The table below lists the density and volume per atom of 10 crystals with the rock-salt structure that contain sulfur, all calculated with r2SCAN+rVV10 in VASP.

```
crystal  density (g/cm³)  volume per atom (Å³)
ThS                9.425                  23.3
PbS                7.617                  26.1
CdS                5.958                  20.1
LaS                5.628                  25.2
SnS                5.185                  24.1
ZnS                5.029                  16.1
YS                 4.805                  20.9
GeS                4.479                  19.4
ScS                3.633                  17.6
MgS                2.693                  17.4
```

The volume per atom ranges from 16.1 Å³ for ZnS to 26.1 Å³ for PbS. There is a general tendency in the table for the volume per atom to be larger when the density is higher. The trend does not hold for ThS and LaS. With 9.425 g/cm³, ThS has the higher density (against 5.628 g/cm³ for LaS), but its volume per atom is smaller: 23.3 Å³ against 25.2 Å³. It is useful to keep in mind that density equals the mean atomic mass over the volume per atom. If the mass is given in u and the volume in Å³, a factor of 1.6605 converts the result to g/cm³. The series GeS 19.4 Å³, SnS 24.1 Å³, PbS 26.1 Å³ replaces a single element by the next one down its group, and each step raises the volume per atom.